The table below lists the minimum optical phonon frequency, density, bulk modulus and Young's modulus of 9 crystals that contain aluminium, all calculated with PET-OMAD-S in UPET 0.3.1.

| crystal | structure | min. optical phonon at Γ (cm⁻¹) | density (g/cm³) | bulk modulus (GPa) | Young's modulus (GPa) |
|---|---|---|---|---|---|
| Al2GaInBAs5 | R3m | 35 | 4.71 | 69.4 | 90.52 |
| AlGaIn4P6 | P3m1 | 36 | 4.34 | 69.6 | 86.09 |
| AlGa4Sb5 | I-4m2 | 44 | 5.30 | 48.2 | 67.70 |
| Al2Ga3Sb4As | Cm | 51 | 4.98 | 51.6 | 73.02 |
| AlCuTe2 | R-3m | 58 | 6.63 | 75.4 | 78.68 |
| TiAlPt2 | P4mm | 80 | 12.48 | 166.5 | 115.99 |
| AlCu6Pb | Pmm2 | 82 | 9.54 | 110.7 | 113.65 |
| ZnAl2Pt | P-3m1 | 98 | 7.46 | 75.4 | 48.41 |
| ScAlGaN3 | I4mm | 145 | 5.22 | 213.2 | 362.55 |

Crystals with a higher bulk modulus mostly have a higher minimum optical phonon frequency as well. Not every pair fits. Al2GaInBAs5 has a bulk modulus of 69.4 GPa and AlGa4Sb5 one of 48.2 GPa, so the bulk modulus of Al2GaInBAs5 is higher, but the minimum optical phonon frequency of Al2GaInBAs5 is lower: 35 cm⁻¹, compared with 44 cm⁻¹ for AlGa4Sb5. The highest minimum optical phonon frequency belongs to ScAlGaN3 (145 cm⁻¹). The lowest minimum optical phonon frequency belongs to Al2GaInBAs5 (35 cm⁻¹). Whether all of these crystals can be made is not something these calculations can answer, and some of them have so far only been described on paper.